The values in the table are computed ones: the volume per atom, formation energy and maximum atomic spin moment of 13 crystals that contain lanthanum, from PBE runs in VASP. The mean atomic mass in the table is not a result of the calculations but follows directly from the formula.

| crystal | structure | volume per atom (Å³) | mean atomic mass (u) | formation energy (eV/atom) | max. spin moment of an atom (μB) |
|---|---|---|---|---|---|
| LaLu2FeO6 | Amm2 | 13.5 | 64.07 | −2.860 | 3.9 |
| La2VNiO6 | P4/mmm | 11.7 | 48.34 | −2.583 | 1.1 |
| LaNiP | P6_3/mmc | 19.2 | 76.19 | −1.185 | 0.0 |
| La5CoSb3 | P6_3/mcm | 30.1 | 124.31 | −0.873 | 0.0 |
| La4Fe5As8 | Amm2 | 19.5 | 84.37 | −0.725 | 1.8 |
| LaNi3Si2 | Imma | 14.8 | 61.86 | −0.651 | 0.0 |
| LaAl6Ni4Cu2 | Immm | 14.5 | 50.97 | −0.471 | 0.0 |
| LaCrGe3 | P6_3/mmc | 19.2 | 81.76 | −0.455 | 1.6 |
| LaFe8Si5 | I4/mcm | 12.8 | 51.86 | −0.432 | 1.8 |
| LaFeSn2 | Cmcm | 24.3 | 108.04 | −0.353 | 2.1 |
| La2Ni5Cu5 | Pmmm | 15.0 | 74.08 | −0.249 | 0.0 |
| LaIn7Co2 | I4/mmm | 23.0 | 106.05 | −0.147 | 0.5 |
| LaMn4Sn2 | I4/mcm | 18.3 | 85.15 | 0.004 | 1.7 |

Sorted from the largest volume per atom to the smallest volume per atom, the list starts with La5CoSb3 at 30.1 Å³ and ends with La2VNiO6 at 11.7 Å³. There is a tendency in the table: a larger volume per atom mostly comes with a higher mean atomic mass. Compare LaNiP with LaMn4Sn2. Although LaNiP has a larger volume per atom (19.2 Å³ versus 18.3 Å³), its mean atomic mass is lower (76.19 u versus 85.15 u). The mean volume per atom is 15.0 Å³ among the 5 crystals that contain nickel and 20.1 Å³ among the rest.

PBE usually gives volumes slightly larger than measured, and so densities that are slightly too low.